## Crystals that contain germanium: minimum optical phonon frequency and formation energy

The table below lists minimum optical phonon frequency and formation energy for 9 crystals that contain germanium. All values were calculated with PET-OMAD-S in UPET.

| crystal | min. optical phonon at Γ (cm⁻¹) | formation energy (eV/atom) |
|---|---|---|
| Ge11C3 (Cm) | 66 | 0.3719 |
| Nb2Ge3C5 (R3m) | 65 | 0.3927 |
| SrZrAl2Ge2 (Imm2) | 35 | -0.3657 |
| SrZrSi2Ge2 (Imm2) | 32 | -0.3827 |
| Si2Ge3Pb (Cm) | 29 | 0.1678 |
| Sc3GaGe (Pm-3m) | -35 | -0.2122 |
| Zr3Ge4Sn2C (Imm2) | -65 | 0.2926 |
| Sc2GeTe2Se2 (Pmm2) | -82 | -0.9863 |
| Ga2GeS4 (I-4m2) | -137 | -0.4028 |

The formation energy of Nb2Ge3C5 is the highest here, 0.3927 eV/atom. The formation energy of Sc2GeTe2Se2 is the lowest, -0.9863 eV/atom. Crystals with a higher minimum optical phonon frequency mostly have a higher formation energy as well. It is a tendency, not a strict rule. SrZrAl2Ge2 is one case that doesn't fit. Its minimum optical phonon frequency of 35 cm⁻¹ is higher than the -65 cm⁻¹ of Zr3Ge4Sn2C. Its formation energy of -0.3657 eV/atom is lower than the 0.2926 eV/atom of Zr3Ge4Sn2C. The 3 crystals that contain carbon have a mean formation energy of 0.3524 eV/atom. The others average -0.3636 eV/atom. The phonon frequencies are listed in the table. Imaginary frequencies appear there with a negative sign. A structure with such a frequency is not stable in this form.